This entry collects ionisation energy and minimum direct gap of 7 films that contain selenium. We calculated everything with rev-vdW-DF2, using CP2K. The structures used here were relaxed with PBEsol first.

<table>
<tr><th>crystal</th><th>crystal structure</th><th>film</th><th>ionisation energy (eV)</th><th>minimum direct gap (eV)</th></tr>
<tr><td>ZnSe(10-10)</td><td>wurtzite</td><td>3.4 Å</td><td>5.78</td><td>2.2</td></tr>
<tr><td>Cd5TeSe2S2(100)</td><td>Imm2</td><td>4.3 Å</td><td>5.84</td><td>2.0</td></tr>
<tr><td>ScCuSe2(110)</td><td>I-42d</td><td>4.0 Å</td><td>5.61</td><td>1.8</td></tr>
<tr><td>CdHgTeSe(11-20)</td><td>R3m</td><td>4.5 Å</td><td>5.36</td><td>1.4</td></tr>
<tr><td>MgScSe2I(100)</td><td>I-4m2</td><td>8.5 Å</td><td>5.28</td><td>0.7</td></tr>
<tr><td>LiBiTeSe(100)</td><td>Pmn2_1</td><td>8.9 Å</td><td>5.00</td><td>0.7</td></tr>
<tr><td>GeSnSb2Te3Se2(010)</td><td>Cm</td><td>11.8 Å</td><td>4.67</td><td>0.6</td></tr>
</table>

In most cases the crystal with the larger minimum direct gap also has the higher ionisation energy. Compare ZnSe(10-10) with Cd5TeSe2S2(100): minimum direct gap is 2.2 eV and 2.0 eV, ionisation energy is 5.78 eV and 5.84 eV. So ZnSe(10-10) has the larger minimum direct gap but the lower ionisation energy. The ionisation energy of Cd5TeSe2S2(100) is highest in the table at 5.84 eV, while that of GeSnSb2Te3Se2(010) is lowest at 4.67 eV.